Computed mean nearest-neighbour distance and minimum direct gap of films that contain oxygen

The table below lists the mean nearest-neighbour distance and minimum direct gap of 19 films that contain oxygen. All values were calculated with LDA in SIESTA.

\begin{tabular}{lrrrr}
\hline
crystal & crystal structure & film & mean nearest-neighbour distance (Å) & minimum direct gap (eV) \\
\hline
CaSO4(001) & Cmcm & 10.5 Å & 1.6206 & 6.519 \\
HfTiO4(100) & I-4m2 & 7.8 Å & 1.8873 & 3.312 \\
GeO2(0001) & P3\_121 & 11.2 Å & 1.7550 & 2.795 \\
SrW2O6(010) & C2/m & 4.4 Å & 1.8799 & 2.781 \\
NbInO4(001) & P2/c & 7.7 Å & 1.9244 & 2.530 \\
TiO2(001) & Pbcn & 9.8 Å & 1.8254 & 2.523 \\
ZrO2(010) & – & 8 Å, Zr at the surface & 2.0095 & 2.418 \\
MgZnO2(010) & Cm & 6.5 Å & 1.8984 & 2.272 \\
MgO(110) & rock salt & 13.5 Å & 2.0494 & 2.211 \\
ZnSiO3(100) & C2/m & 17.6 Å & 1.7922 & 1.814 \\
SnO2(100) & rutile & 7.1 Å & 2.0370 & 1.552 \\
In2O3(0001) & R-3c & 9.7 Å & 2.0775 & 1.516 \\
Bi2SeO2(101) & I4/mmm & 11.2 Å & 2.3800 & 1.351 \\
Mg3Zn2O5(110) & – & 7 Å, Zn at the surface & 2.0378 & 1.107 \\
Hf3Ta2O10(001) & – & 8 Å, Ta at the surface & 1.9417 & 0.786 \\
Mg2ZnCdO4(001) & – & 12 Å, Cd at the surface & 2.0912 & 0.770 \\
Cd2SnO4(010) & Pbam & 14.9 Å & 2.1130 & 0.643 \\
K2PdO2(010) & Immm & 7.9 Å & 2.1919 & 0.392 \\
SrZrO2(11-20) & R3m & 5.5 Å & 2.0729 & 0.243 \\
\hline
\end{tabular}

Crystals with a larger mean nearest-neighbour distance tended to have a smaller minimum direct gap. NbInO4(001) and ZnSiO3(100) went against this. With 1.9244 Å, NbInO4(001) had a larger mean nearest-neighbour distance than ZnSiO3(100), which had 1.7922 Å. Even so, the minimum direct gap of NbInO4(001), 2.530 eV, was larger than that of ZnSiO3(100), 1.814 eV. CaSO4(001) had the largest minimum direct gap of all the crystals, 6.519 eV, whereas the minimum direct gap of SrZrO2(11-20) was the smallest, 0.243 eV.